# Calculated outward shift of the neighbours and maximum shift of a host atom of point defects in crystals that contain hafnium

Listed here are 11 point defects in crystals that contain hafnium together with their outward shift of the neighbours and maximum shift of a host atom, which were computed with MACE-MPA-0 using MACE.

| crystal | crystal structure | defect | mean outward shift of neighbours (Å) | max. shift of a host atom (Å) |
|---|---|---|---|---|
| ZrHf3O8 | I-42m | O vacancy (site 1 of 2), cell of 23 atoms | -0.04 | 0.2 |
| Zr2Hf2C3N | R-3m | Hf vacancy, cell of 31 atoms | 0.12 | 0.1 |
| Hf2SeS3 | – | Hf vacancy (next to 5 S and 1 Se), sheet, cell of 35 atoms | -0.27 | 2.0 |
| BaHfAs2 | R-3m | Hf-on-Ba antisite, cell of 28 atoms | -0.10 | 0.1 |
| ZrHfCN | Pmn2_1 | Zr-on-Hf antisite, cell of 32 atoms | 0.02 | 0.0 |
| HfTiCN | R3m | Hf-on-Ti antisite, cell of 28 atoms | 0.04 | 0.0 |
| HfTi2WO8 | Cmm2 | O vacancy (site 3 of 4), cell of 23 atoms | 0.17 | 0.3 |
| HfSiC2 | P3m1 | C vacancy (site 4 of 6), cell of 35 atoms | -0.01 | 0.1 |
| HfTiAl4O10 | Amm2 | O vacancy (next to 3 Al and 1 Ti), cell of 47 atoms | 0.17 | 0.3 |
| BaHfFe2Si2 | P4mm | Fe vacancy, cell of 23 atoms | -0.02 | 0.4 |
| Hf2SiGeTe2 | P-4m2 | Ge-on-Si antisite, cell of 24 atoms | 0.02 | 0.0 |

The 3 crystals that contain titanium have a mean outward shift of the neighbours of 0.13 Å, while the remaining ones average -0.04 Å. No consistent pattern links the maximum shift of a host atom to the outward shift of the neighbours among the crystals listed.